The table covers 10 point defects in crystals that contain scandium. Each row gives distance to the site's neighbours, change in volume per atom and density of states near the Fermi level as calculated with r2SCAN, using VASP.

```
crystal,crystal structure,defect,mean distance to neighbours (Å),change in volume (%),DOS within 0.4 eV of the Fermi level (states/eV per atom)
ScH2,fluorite,12.5% O,2.06,4.9,0.310
ScOs2,P6_3/mmc,25% Zr,3.08,0.3,0.861
Sc5Pb3,P6_3/mcm,"Bi-doped, cell of 32 atoms",3.21,0.0,0.706
Mg2Sc,P6_3/mmc,"Li-doped, cell of 24 atoms",3.22,-0.4,0.980
ScCo3B2,P6/mmm,"Ta-doped, cell of 36 atoms",2.82,-0.6,0.506
ScAl2,cubic Laves,"Ti-doped, cell of 24 atoms",3.13,-1.6,0.493
YSc3B8,P6/mmm,"N-doped, cell of 24 atoms",1.79,-1.9,0.259
ScIr2,cubic Laves,"Y-doped, cell of 24 atoms",3.13,1.0,0.753
ThSc3As4,Pm-3m,12.5% Sn,2.93,2.4,0.256
Sc2Al,P6_3/mmc,8.33% In,3.14,0.7,1.023
```

The density of states near the Fermi level and the distance to the site's neighbours mostly go together. A higher density of states near the Fermi level usually comes with a larger distance to the site's neighbours. ScH2 with 12.5% O and ThSc3As4 with 12.5% Sn go against this: ScH2 with 12.5% O has the higher density of states near the Fermi level (0.310 states/eV per atom against 0.256 states/eV per atom), yet its distance to the site's neighbours is smaller, 2.06 Å against 2.93 Å. Another exception comes from ScOs2 with 25% Zr and Bi-doped Sc5Pb3. The density of states near the Fermi level of ScOs2 with 25% Zr is higher, at 0.861 states/eV per atom compared with 0.706 states/eV per atom for Bi-doped Sc5Pb3, but ScOs2 with 25% Zr still shows a distance to the site's neighbours of 3.08 Å, which is smaller than the 3.21 Å of Bi-doped Sc5Pb3. Nearly the same density of states near the Fermi level, 0.259 states/eV per atom for N-doped YSc3B8 and 0.256 states/eV per atom for ThSc3As4 with 12.5% Sn, comes here with clearly different values of distance to the site's neighbours: 1.79 Å and 2.93 Å. N-doped YSc3B8 has the smallest distance to the site's neighbours, 1.79 Å, and Li-doped Mg2Sc the largest, 3.22 Å.